## Calculated density, volume per atom, electronic permittivity and minimum optical phonon frequency for crystals of three elements

The table lists density, volume per atom, electronic permittivity and minimum optical phonon frequency for 13 crystals of three elements. We compute every value with PBE, running Quantum ESPRESSO 7.5.

| crystal | density (g/cm³) | volume per atom (Å³) | electronic relative permittivity | min. optical phonon at Γ (cm⁻¹) |
|---|---|---|---|---|
| LiBC (P6_3/mmc) | 2.154 | 7.6 | 11.571 | 170.6 |
| Li2PdH4 (I4/mmm) | 3.114 | 9.5 | 4.832 | 206.5 |
| MgAl2O4 (R3m) | 3.472 | 9.7 | 3.166 | 215.1 |
| MgZnO2 (P4/mmm) | 5.100 | 9.9 | 4.337 | 175.8 |
| HfSiO4 (I4_1/amd) | 6.770 | 11.1 | 3.876 | 145.3 |
| Li2ClF (P4/mmm) | 2.141 | 13.2 | 2.526 | -256.8 |
| KNbO3 (R3m) | 4.465 | 13.4 | 5.126 | 172.5 |
| WMoO6 (Amm2) | 5.385 | 14.5 | 5.613 | 81.9 |
| CsNaF2 (R-3m) | 4.000 | 20.1 | 2.240 | 71.2 |
| Sr2NCl (R-3m) | 3.985 | 23.4 | 4.651 | 101.8 |
| LaIO (P4/nmm) | 5.312 | 29.4 | 4.232 | 49.5 |
| Cs3BrCl2 (P-3m1) | 3.913 | 38.9 | 2.804 | 46.3 |
| Cs3BrCl2 (P-6m2) | 3.311 | 45.9 | 2.439 | 28.9 |

The table shows a clear tendency. Crystals whose minimum optical phonon frequency is higher mostly have a volume per atom that is smaller. Sr2NCl breaks this: its minimum optical phonon frequency is 101.8 cm⁻¹ against -256.8 cm⁻¹ for Li2ClF, so it has the higher minimum optical phonon frequency, yet its volume per atom of 23.4 Å³ is larger than the 13.2 Å³ of Li2ClF. The table lists the phonon frequencies, and a minus sign marks an imaginary one. Any imaginary frequency tells us this form of the structure is unstable.